# Calculated band gap and electron affinity, films with (010) faces

For 8 films with (010) faces, the band gap and electron affinity were calculated with r2SCAN in VASP 6.6.1 and collected in the table below. All crystal structures came from an earlier relaxation with PBEsol.

| crystal | crystal structure | film | band gap (eV) | electron affinity (eV) |
|---|---|---|---|---|
| CdHg2Te3(010) | – | 14 Å, Te at the surface | 0.904 | 4.34 |
| ScAlN2(010) | Pmmn | 8.7 Å | 1.546 | 2.56 |
| PbF2(010) | Pnma | 5.8 Å | 4.885 | 1.50 |
| AlH3(010) | Pnnm | 3.7 Å | 3.826 | 2.69 |
| AlBAsN(010) | Cm | 6.6 Å | 1.272 | 3.90 |
| Al3GaS6(010) | Cm | 3.6 Å | 2.069 | 3.77 |
| BaSnS2(010) | P2_1/c | 6.0 Å | 2.310 | 1.69 |
| Ca2ZrSnS6(010) | P2_1/c | 3.5 Å | 1.223 | 4.36 |

Where the electron affinity was larger, the band gap was mostly smaller. AlH3(010) and ScAlN2(010) did not fit this. The electron affinity of AlH3(010) was larger (2.69 eV against 2.56 eV), but its band gap, 3.826 eV, was larger than the 1.546 eV of ScAlN2(010). At the two ends of the range of band gap stood PbF2(010) with 4.885 eV and CdHg2Te3(010) with 0.904 eV.